Calculated maximum zone-centre phonon frequency without LO shift, band gap, static permittivity and minimum optical phonon frequency of crystals of three elements

The table lists the maximum zone-centre phonon frequency without LO shift, band gap, static permittivity and minimum optical phonon frequency of 8 crystals of three elements. All values were calculated with PBE in VASP.

| crystal | structure | max. phonon at Γ, no LO shift (cm⁻¹) | band gap (eV) | static relative permittivity | min. optical phonon at Γ (cm⁻¹) |
|---|---|---|---|---|---|
| RbClO4 | F-43m | 1015 | 5.2 | 7 | -54.6 |
| Cs2BrCl | P4/mmm | 112 | 4.5 | 10 | 30.8 |
| RbBrO3 | R3m | 759 | 4.0 | 7 | 64.3 |
| SrZrO3 | I4/mcm | 776 | 3.6 | 59 | -88.1 |
| CaMoO4 | I4_1/a | 858 | 3.4 | 12 | 110.7 |
| Lu2SO2 | P-3m1 | 480 | 3.1 | 14 | 101.7 |
| Y2SO2 | P-3m1 | 451 | 3.0 | 15 | 135.1 |
| HfTi3O8 | P2 | 783 | 2.7 | 69 | 106.1 |

Band gap and static permittivity mostly run in opposite directions. A larger band gap usually comes with a lower static permittivity. SrZrO3 and Lu2SO2 go against this trend. The band gap of SrZrO3 is larger (3.6 eV against 3.1 eV). Yet its static permittivity is higher: 59 against 14. Imaginary phonon frequencies appear in the table as negative numbers. Their presence means that this form of the structure is not stable.